# Calculated electron affinity, minimum direct gap and ionisation energy for films that contain oxygen

The table below lists the electron affinity, minimum direct gap and ionisation energy of 8 films that contain oxygen, calculated with r2SCAN in VASP.

| crystal | crystal structure | film | electron affinity (eV) | minimum direct gap (eV) | ionisation energy (eV) |
|---|---|---|---|---|---|
| GeSnO4(001) | I4_1/a | 8.0 Å | 6.3 | 1.956 | 8.197 |
| ZnO(10-10) | wurtzite | 11.2 Å | 4.6 | 1.261 | 5.891 |
| Al4GeO8(001) | C2/m | 15.2 Å | 4.1 | 2.775 | 6.870 |
| ZrHfO4(100) | Cmmm | 13.7 Å | 3.5 | 4.192 | 7.699 |
| ScAlO3(11-20) | R-3 | 10.0 Å | 2.5 | 4.117 | 6.576 |
| LiTaO3(11-20) | R3c | 5.2 Å | 2.2 | 4.426 | 6.592 |
| K2O(110) | antifluorite | 11.2 Å | 1.1 | 1.502 | 2.519 |
| La2O3(10-11) | P-3m1 | 8.9 Å | 0.7 | 1.644 | 2.373 |

- The highest ionisation energy in the table was found for GeSnO4(001), at 8.197 eV. The lowest ionisation energy was that of La2O3(10-11), at 2.373 eV.
- There was a general trend in the table for the ionisation energy to be higher when the electron affinity was larger.
- The trend did not hold for ZnO(10-10) and ZrHfO4(100): ZnO(10-10) had the larger electron affinity (4.6 eV, against 3.5 eV for ZrHfO4(100)), but its ionisation energy, 5.891 eV, was lower than that of ZrHfO4(100), 7.699 eV.